Density and mean nearest-neighbour distance of crystals of space group P2_13 that contain tin

For 6 crystals of space group P2_13 that contain tin, the table gives the density and mean nearest-neighbour distance as obtained from PET-MAD-S 1.6 calculations carried out with UPET. The mean atomic mass in the table is not a result of the calculations but follows directly from the chemical formula.

```
crystal  density (g/cm³)  mean atomic mass (u)  mean nearest-neighbour distance (Å)
BaPtSn               8.2                150.37                               2.8216
HfSn                11.1                148.60                               2.9286
RhSn                10.8                110.81                               2.6949
MoSn                 9.6                107.33                               2.7125
NiSnSe               7.7                 85.46                               2.4862
SnSO                 5.9                 55.59                               2.2917
```

The mean atomic mass and the mean nearest-neighbour distance go roughly hand in hand: a higher mean atomic mass usually comes with a larger mean nearest-neighbour distance. An exception is found in BaPtSn and HfSn, where the crystal with the higher mean atomic mass, BaPtSn (150.37 u against 148.60 u), has the smaller mean nearest-neighbour distance, 2.8216 Å against 2.9286 Å. The largest mean nearest-neighbour distance in the table belongs to HfSn (2.9286 Å), the smallest to SnSO (2.2917 Å).